Table of ionisation energy, electron affinity and minimum direct gap for films with (001) faces that contain oxygen

Calculations with PBE, run in SIESTA 5.4.2, provide the ionisation energy, electron affinity and minimum direct gap of the 6 films with (001) faces that contain oxygen below. A separate method, LDA, supplies the relaxed crystal structures used here.

| crystal | crystal structure | film | ionisation energy (eV) | electron affinity (eV) | minimum direct gap (eV) |
|---|---|---|---|---|---|
| SiO2(001) | P4_12_12 | 10.3 Å | 7.932 | 3.95 | 4.019 |
| CaMoO4(001) | I4_1/a | 8.3 Å | 7.130 | 3.82 | 3.306 |
| TiO2(001) | – | 9 Å, O at the surface | 6.116 | 3.62 | 2.511 |
| Ti3O5(001) | Cmcm | 4.9 Å | 4.504 | 3.69 | 0.888 |
| Ti3S2O4(001) | – | 9 Å, S at the surface | 5.959 | 5.44 | 0.565 |
| HfWO4(001) | P2_1/c | 7.7 Å | 3.877 | 3.64 | 0.241 |

The table shows a tendency for the ionisation energy to be higher when the minimum direct gap is larger. One exception involves Ti3O5(001) and Ti3S2O4(001). The minimum direct gap of Ti3O5(001) (0.888 eV) exceeds that of Ti3S2O4(001) (0.565 eV), while its ionisation energy (4.504 eV) is lower than that of Ti3S2O4(001) (5.959 eV). SiO2(001) shows the largest minimum direct gap in the table, at 4.019 eV, while HfWO4(001) shows the smallest minimum direct gap, at 0.241 eV.